# Crystals of space group Imm2 compared by density of states near the Fermi level and mean nearest-neighbour distance

The following table collects calculated density of states near the Fermi level and mean nearest-neighbour distance for 13 crystals of space group Imm2. We obtain them with PBEsol in VASP 6.6.1.

```
crystal     DOS within 0.2 eV of the Fermi level (states/eV per atom)  mean nearest-neighbour distance (Å)
In2B3As5                                                         0.04                                 2.20
GeSn5C4                                                          0.09                                 2.23
Si2Ge3C                                                          0.10                                 2.20
BaSrCuO3                                                         0.12                                 2.15
MgCd2Sn2S5                                                       0.13                                 2.70
Al2Ga3Sb4N                                                       0.13                                 2.46
ZnSn2SeS2                                                        0.16                                 2.47
TiWSi2                                                           0.36                                 2.56
Al2CoCu2                                                         0.44                                 2.45
Ti2VMoN2                                                         0.74                                 1.99
Ti2NbMoN2                                                        0.86                                 2.03
Fe3CoNi3                                                         1.03                                 2.46
PtRh3                                                            1.80                                 2.69
```

In this table, the density of states near the Fermi level and the mean nearest-neighbour distance show no clear relation. The smallest mean nearest-neighbour distance belongs to Ti2VMoN2 (1.99 Å), the largest mean nearest-neighbour distance to MgCd2Sn2S5 (2.70 Å).